Crystals that contain strontium compared by minimum optical phonon frequency and band gap

The table lists the minimum optical phonon frequency and band gap of 18 crystals that contain strontium, calculated with PBEsol in VASP.

| crystal | structure | min. optical phonon at Γ (cm⁻¹) | band gap (eV) |
|---|---|---|---|
| NaSrAs | half-Heusler | 149 | 1.27 |
| SrPtSi3 | I4mm | 121 | 0.00 |
| SrAsH | R3m | 121 | 0.44 |
| Sr2Si | antifluorite | 120 | 0.24 |
| SrAlGeH | P3m1 | 119 | 0.50 |
| SrS2 | Immm | 115 | 0.40 |
| SrZn2 | cubic Laves | 77 | 0.00 |
| SrBrF | P6_3/mmc | 68 | 4.83 |
| SrCaZrTiO6 | Pmm2 | 66 | 2.73 |
| NaSrIn3P4 | P-43m | 63 | 0.34 |
| SrAg2As2 | P4/nmm | 44 | 0.00 |
| SrAlSn | P6_3/mmc | 44 | 0.00 |
| NaSr2AsCl2 | P-6m2 | 43 | 0.15 |
| SrWS4 | I4_1/a | 19 | 1.09 |
| BaSr2Hf3O9 | P4/mmm | 12 | 3.60 |
| SrSbP | P4/nmm | −76 | 0.00 |
| SrCaSn2O6 | Amm2 | −89 | 1.38 |
| NaSr2BrO6 | Fm-3m | −111 | 1.00 |

In this table the band gap and the minimum optical phonon frequency show no clear relation. For the 4 crystals that contain oxygen, the mean minimum optical phonon frequency is −30 cm⁻¹. The remaining crystals give 73 cm⁻¹. Negative values in the phonon table are to be read as imaginary frequencies. Their presence shows that the structure, as given, is unstable.